Below are the density of states near the Fermi level, volume per atom and density of 11 crystals of three elements. The calculations used HSE06 as implemented in VASP 6.6.1.

| crystal | DOS within 0.2 eV of the Fermi level (states/eV per atom) | volume per atom (Å³) | density (g/cm³) |
|---|---|---|---|
| TaNbC2 (P-6m2) | 0.280 | 10.976 | 11.3 |
| PtIrSi (half-Heusler) | 0.234 | 14.812 | 15.5 |
| Nb6AlGa (Pm-3) | 0.869 | 17.028 | 8.0 |
| Li2AlPt (F-43m) | 0.286 | 13.550 | 7.2 |
| LiMgSb (half-Heusler) | 0.128 | 21.012 | 4.0 |
| BaTiSe3 (P4mm) | 0.051 | 25.797 | 5.4 |
| NbCo2Ru (P4/mmm) | 0.498 | 12.448 | 10.4 |
| CoPtSi (half-Heusler) | 0.279 | 13.443 | 11.6 |
| HgCdTe2 (P4/mmm) | 0.360 | 28.036 | 8.4 |
| KNbSe3 (cubic perovskite) | 0.307 | 26.130 | 4.7 |
| MgAuSb (half-Heusler) | 0.099 | 22.521 | 8.4 |

Nb6AlGa has the highest density of states near the Fermi level in the table, 0.869 states/eV per atom, and BaTiSe3 has the lowest density of states near the Fermi level, 0.051 states/eV per atom. Sorting the rows by density of states near the Fermi level leaves the volume per atom without any recognisable pattern. The mean density of states near the Fermi level is 0.488 states/eV per atom among the 4 crystals that contain niobium and 0.205 states/eV per atom among the rest.